**Films that contain platinum and their calculated electron affinity, ionisation energy and band gap**

Calculations with HSE06@PBE in GPAW provide the electron affinity, ionisation energy and band gap of the 11 films that contain platinum compiled below. Before these calculations, all structures were relaxed with r2SCAN.

```
crystal         crystal structure    film  electron affinity (eV)  ionisation energy (eV)  band gap (eV)
Cs2PtC2(11-20)              P-3m1   5.8 Å                   0.609                    1.84           1.23
K2PtC2(11-20)               P-3m1   5.2 Å                   0.619                    2.03           1.41
Rb2PtC2(11-20)              P-3m1   8.2 Å                   1.759                    3.06           1.30
Na2PtC2(11-20)              P-3m1   4.5 Å                   1.970                    3.52           1.55
PtSnSe(001)                 P2_13   6.4 Å                   4.580                    5.65           1.07
Rb2PtI6(111)                Fm-3m  19.3 Å                   4.768                    6.04           1.28
Cs2PtI6(111)                Fm-3m   6.5 Å                   4.273                    6.08           1.81
PtS(101)                 P4_2/mmc  12.1 Å                   4.846                    6.21           1.36
Na2PtH6(110)                Fm-3m   7.7 Å                   2.213                    6.93           4.71
K2PtBr6(111)                Fm-3m  18.3 Å                   4.798                    7.03           2.23
Cs2PtBr6(110)               Fm-3m   7.5 Å                   4.477                    7.21           2.73
```

Across the table, ionisation energy and electron affinity tend to increase together: crystals with a higher ionisation energy mostly have a larger electron affinity. Na2PtH6(110) and PtSnSe(001) run counter to this trend. The ionisation energy is 6.93 eV for Na2PtH6(110) and 5.65 eV for PtSnSe(001), whereas the electron affinity is 2.213 eV and 4.580 eV, so that the electron affinity of Na2PtH6(110) is smaller despite its higher ionisation energy.

Among the entries, the highest ionisation energy belongs to Cs2PtBr6(110), at 7.21 eV, and the lowest to Cs2PtC2(11-20), at 1.84 eV. Na2PtH6(110) (6.93 eV) and K2PtBr6(111) (7.03 eV) are nearly matched in ionisation energy. Their electron affinity, by contrast, is 2.213 eV and 4.798 eV, respectively.